This section collects formation energy and mean nearest-neighbour distance for 8 crystals that contain nickel. All values are my own SCAN results from GPAW 26.7.0.

| crystal | structure | formation energy (eV/atom) | mean nearest-neighbour distance (Å) |
|---|---|---|---|
| TiNiSi | half-Heusler | -0.848 | 2.3942 |
| HfNiGe | half-Heusler | -0.880 | 2.5033 |
| FeNi | CsCl type | -0.015 | 2.4555 |
| TiNiSn | half-Heusler | -0.676 | 2.5437 |
| TiNiGe | half-Heusler | -0.833 | 2.4217 |
| In3Ni2 | P-3m1 | -0.231 | 2.6105 |
| Ga3Ni2 | P-3m1 | -0.460 | 2.4083 |
| HfNiSi | half-Heusler | -0.875 | 2.4802 |

The mean nearest-neighbour distance ranges from 2.3942 Å for TiNiSi to 2.6105 Å for In3Ni2. Sorting by mean nearest-neighbour distance does not bring the formation energy into any clear order. The series TiNiSi 2.3942 Å, TiNiGe 2.4217 Å, TiNiSn 2.5437 Å changes only one element, down the group, and the mean nearest-neighbour distance increases each time.